The table lists the distance to the site's neighbours, change in volume per atom and density of states near the Fermi level of 6 point defects in crystals that contain mercury, calculated with PBE in VASP.

| crystal | crystal structure | defect | mean distance to neighbours (Å) | change in volume (%) | DOS within 0.4 eV of the Fermi level (states/eV per atom) |
|---|---|---|---|---|---|
| NaHg | Cmcm | 6.25% Cd | 3.45 | -1.3 | 0.39 |
| Mg6HgSn | P4/mmm | Zn-doped, cell of 32 atoms | 3.10 | -1.2 | 0.40 |
| InHg | R-3m | 6.25% Zn | 3.04 | -1.4 | 0.39 |
| HgPt2Se3 | P-3m1 | 16.7% Sb | 3.02 | 0.7 | 0.21 |
| Ag5Hg | P3m1 | 2.5% Au | 2.96 | -0.1 | 0.24 |
| RbHg4As3 | P4/mmm | 8.33% Se | 2.44 | 3.7 | 0.34 |

Where the distance to the site's neighbours is larger, the change in volume per atom tends to be smaller. An exception: NaHg with 6.25% Cd has a larger distance to the site's neighbours than InHg with 6.25% Zn (3.45 Å against 3.04 Å), and still its change in volume per atom of -1.3 % is larger than that of InHg with 6.25% Zn, -1.4 %. RbHg4As3 with 8.33% Se has the largest change in volume per atom in the table, 3.7 %. InHg with 6.25% Zn has the smallest change in volume per atom, -1.4 %.